# Calculated densities for a set of crystals of space group R-3m that contain indium

Tabulated are calculated densities (PBE+D3(BJ), VASP 6.6.1) for 18 crystals of space group R-3m that contain indium. The column of mean atomic mass follows directly from each formula.

```
crystal    density (g/cm³)  mean atomic mass (u)
InCu                  8.43                  89.2
In2Bi2Te3             7.82                 147.2
In                    7.20                 114.8
InAgO2                7.06                  63.7
In2Te3                6.78                 122.5
In3Te4                6.71                 122.1
In4Te3                6.67                 120.3
In2Te2S               6.28                 103.4
In2Se3                6.21                  93.3
InCuI4                6.02                 114.3
Sc2In2Te3             5.65                 100.3
InAuCl4               5.04                  75.6
MgIn2Se4              5.00                  81.4
In2S3                 4.90                  65.2
InP                   4.71                  72.9
InAgCl4               4.30                  60.7
InCuCl4               3.91                  53.4
LiInCl4               3.25                  43.9
```

The density ranges from 3.25 g/cm³ for LiInCl4 to 8.43 g/cm³ for InCu. Where the density is higher, the mean atomic mass is usually higher too.

An exception is InAgO2: its density is higher than that of Sc2In2Te3 (7.06 g/cm³ against 5.65 g/cm³), yet its mean atomic mass is lower (63.7 u against 100.3 u). Although its atoms are heavier, Sc2In2Te3 is the less dense of the two. Its volume per atom is 29.50 Å³, against 14.98 Å³ for InAgO2. The density grows monotonically down the group (InCuCl4 3.91 g/cm³, InAgCl4 4.30 g/cm³, InAuCl4 5.04 g/cm³).